**Computed mean nearest-neighbour distance and density of selected crystals of space group P-6m2 that contain sodium**

For 8 crystals of space group P-6m2 that contain sodium, the mean nearest-neighbour distance and density were calculated in UPET with PET-OMat-S. The results are tabulated here. Mean atomic mass is taken from the formula, not from the calculations.

```
crystal     mean nearest-neighbour distance (Å)  mean atomic mass (u)  density (g/cm³)
NaLaNi4Si2                               2.4815                  56.6            5.398
BaNa9                                    3.7412                  34.4            1.428
Na6GeS                                   2.9540                  30.3            1.938
NaScNi4Si2                               2.4415                  44.9            4.863
Na2LiCuS2                                2.5355                  30.1            2.763
NaYNi4Si2                                2.4567                  50.4            5.037
Na6TeC                                   2.7364                  34.7            2.216
Na2LiCuTe2                               2.8567                  61.9            4.173
```

- In most cases, the density is lower where the mean nearest-neighbour distance is larger.
- One case against the trend: for NaLaNi4Si2 the mean nearest-neighbour distance is 2.4815 Å and the density is 5.398 g/cm³, for NaScNi4Si2 the mean nearest-neighbour distance is 2.4415 Å and the density is 4.863 g/cm³. The larger mean nearest-neighbour distance here comes with the higher density.
- Down the group, in the series NaScNi4Si2 2.4415 Å, NaYNi4Si2 2.4567 Å, NaLaNi4Si2 2.4815 Å, the mean nearest-neighbour distance increases step by step.